### Calculated band gap, density, elastic constant C12 and mean nearest-neighbour distance of crystals that contain sodium

The table below lists the band gap, density, elastic constant C12 and mean nearest-neighbour distance of 15 crystals that contain sodium, all calculated with PBE in VASP.

| crystal | structure | band gap (eV) | density (g/cm³) | C12 (GPa) | mean nearest-neighbour distance (Å) |
|---|---|---|---|---|---|
| NaLiSiH6 | F-43m | 1.545 | 1.211 | 17.13 | 1.740 |
| Na2S | antifluorite | 2.457 | 1.837 | 15.37 | 2.840 |
| NaI | zinc blende | 3.772 | 2.715 | 10.29 | 3.099 |
| KNaLi2Se2 | P4mm | 2.143 | 2.815 | 7.70 | 2.810 |
| NaBr | CsCl type | 2.918 | 3.292 | 1.09 | 3.230 |
| Na3NbSe4 | I-43m | 1.280 | 3.760 | 12.14 | 2.670 |
| NaCu3SO | R3m | 1.928 | 3.813 | 32.41 | 1.965 |
| NaLiSc2Se4 | P4/mmm | 0.000 | 4.257 | 24.81 | 2.694 |
| NaNbO3 | R3c | 2.838 | 4.413 | 66.93 | 2.003 |
| NaInO | P4/mmm | 0.000 | 4.858 | 15.59 | 2.308 |
| NaLaTi2O6 | P4/mmm | 1.935 | 4.925 | 87.45 | 2.098 |
| NaLaZr2O6 | P4/mmm | 3.156 | 5.167 | 62.70 | 2.228 |
| NaLiHg | P-6m2 | 0.000 | 5.373 | 14.55 | 3.021 |
| NaCuHg | P-6m2 | 0.000 | 7.367 | 41.95 | 2.851 |
| NaLaHf2O6 | P4/mmm | 3.501 | 7.390 | 64.57 | 2.209 |

- No crystal in the table has an elastic constant C12 above that of NaLaTi2O6, which comes to 87.45 GPa, and none falls below that of NaBr, at 1.09 GPa.
- The elastic constant C12 and the mean nearest-neighbour distance pull in opposite directions for most of these crystals, a higher elastic constant C12 generally coming with a smaller mean nearest-neighbour distance.
- One pair that breaks the pattern is NaLaZr2O6 and NaLiSiH6. Although NaLaZr2O6 has a higher elastic constant C12 (62.70 GPa, compared with 17.13 GPa for NaLiSiH6), its mean nearest-neighbour distance is larger (2.228 Å, compared with 1.740 Å).
- The same thing happens with NaCuHg and Na3NbSe4, whose elastic constants C12 are 41.95 GPa and 12.14 GPa respectively. Despite the higher elastic constant C12, NaCuHg ends up with a mean nearest-neighbour distance of 2.851 Å, which is larger than the 2.670 Å of Na3NbSe4.

As a rule, PBE gives band gaps that are smaller than the measured ones. Calculations of this kind cannot tell us whether all of these crystals can actually be made, and some of them exist only on paper.